Using VASP 6.6.1 with revTPSS, we obtained the effective electron mass and formation energy of 11 crystals that contain aluminium, listed below. Mean atomic masses are taken from the chemical formulas rather than from the calculations.

| crystal | structure | electron mass (mₑ) | formation energy (eV/atom) | mean atomic mass (u) |
|---|---|---|---|---|
| AlGa4As5 | I-4 | 0.057 | −0.339 | 68 |
| YAl2InN4 | Cmmm | 0.147 | −0.701 | 39 |
| Sc4AlGaN6 | Cmmm | 0.227 | −1.487 | 30 |
| AlIn2BO6 | R32 | 0.308 | −1.991 | 36 |
| Al2In2SbAsP2 | Pm | 0.107 | −0.217 | 68 |
| LaYAl2O6 | I-42m | 0.589 | −3.390 | 38 |
| LaScAl2O6 | I-42m | 1.183 | −3.272 | 33 |
| BaZrAl2O6 | I-42m | 1.912 | −2.993 | 38 |
| AlGaInP3 | P3m1 | 0.133 | −0.342 | 51 |
| Ca2NbAlO6 | Fm-3m | 0.829 | −2.936 | 30 |
| AlIn4P5 | I-4m2 | 0.092 | −0.231 | 64 |

In this set, the effective electron mass spans 0.057 mₑ (AlGa4As5) to 1.912 mₑ (BaZrAl2O6). The formation energy and the effective electron mass broadly move in opposite directions: where the formation energy is higher, the effective electron mass is mostly smaller.

The trend does not hold for Al2In2SbAsP2 and AlGa4As5. Although Al2In2SbAsP2 has the higher formation energy (−0.217 eV/atom versus −0.339 eV/atom), its effective electron mass of 0.107 mₑ is larger than the 0.057 mₑ of AlGa4As5. BaZrAl2O6 and Ca2NbAlO6 are close in formation energy (−2.993 eV/atom, −2.936 eV/atom) yet far apart in effective electron mass (1.912 mₑ, 0.829 mₑ). On average, the effective electron mass is 0.964 mₑ for the 5 crystals that contain oxygen and 0.127 mₑ for the others.